For 10 films with (010) faces we compute the density of states near the Fermi level and work function with PBE, using GPAW with local orbitals, and collect the results in the table below. A relaxation with PBEsol precedes these calculations and fixes the crystal structures.

\begin{tabular}{lrrrr}
\hline
crystal & crystal structure & film & DOS within 0.2 eV of the Fermi level (states/eV per atom) & work function (eV) \\
\hline
Ti5Al2Ge8(010) & – & 11 Å, Al at the surface & 0.699 & 4.4 \\
TiTaW2(010) & – & 9 Å, Ti at the surface & 1.284 & 4.6 \\
TaNbW2(010) & – & 9 Å, Nb at the surface & 0.763 & 4.6 \\
Zr2GaBi(010) & Amm2 & 7.8 Å & 1.047 & 3.8 \\
Pt2SiGe(010) & – & 12 Å, Ge at the surface & 0.452 & 4.7 \\
SrPb(010) & Cmcm & 6.1 Å & 0.430 & 2.3 \\
Ti5Si2Ge8(010) & – & 11 Å, Si at the surface & 0.516 & 4.6 \\
TiGe2(010) & – & 11 Å, Ge at the surface & 0.514 & 4.6 \\
TiSi(010) & Cmmm & 4.1 Å & 0.486 & 3.6 \\
TaW2Mo(010) & – & 9 Å, Mo at the surface & 0.695 & 4.6 \\
\hline
\end{tabular}

In this table the work function and the density of states near the Fermi level show no clear relation. Among these crystals, Pt2SiGe(010) has the largest work function, 4.7 eV, and SrPb(010) the smallest, 2.3 eV.